Maximum gap near the Fermi level, maximum atomic spin moment and defect formation energy were calculated for 8 point defects in crystals that contain aluminium with PBE in VASP 6.6.1 and are collected below.

```
crystal     crystal structure                                             defect  max. gap near the Fermi level (eV)  max. spin moment of an atom (μB)  defect formation energy (eV)
Al5GaN6                    R3         Al vacancy (site 3 of 3), cell of 47 atoms                                 2.8                               0.4                         9.072
GaAlP2                  P-4m2                 Ga-on-P antisite, cell of 32 atoms                                 0.5                               0.3                         3.203
Li2AlGaTe4                I-4                       Al vacancy, cell of 31 atoms                                 1.1                               0.2                         3.103
Al2CdTe4                  I-4  Te-on-Al antisite (site 1 of 2), cell of 35 atoms                                 0.5                               0.2                         2.717
AlH3                     Pnnm         Al vacancy (site 1 of 2), cell of 47 atoms                                 2.4                               0.2                         3.923
AlGa3AsP3                 R3m         Ga vacancy (site 3 of 3), cell of 31 atoms                                 1.0                               0.1                         4.138
AlGa2N3                  P3m1          N vacancy (site 5 of 6), cell of 35 atoms                                 2.3                               0.1                         3.576
Al2SbAs                    Cm         Sb vacancy (site 1 of 2), cell of 31 atoms                                 0.6                               0.1                         3.211
```

In most rows a higher defect formation energy goes with a larger maximum gap near the Fermi level. Exception: the Ga vacancy in AlGa3AsP3 has the higher defect formation energy (4.138 eV vs 3.576 eV for the N vacancy in AlGa2N3), but its maximum gap near the Fermi level is smaller (1.0 eV vs 2.3 eV). The Sb vacancy in Al2SbAs and the Al vacancy in Li2AlGaTe4 also go against the trend: the Sb vacancy in Al2SbAs has the higher defect formation energy (3.211 eV vs. 3.103 eV), but its maximum gap near the Fermi level is smaller (0.6 eV vs. 1.1 eV). All defects are neutral, and defect energies are given for exchange of atoms with the pure elements.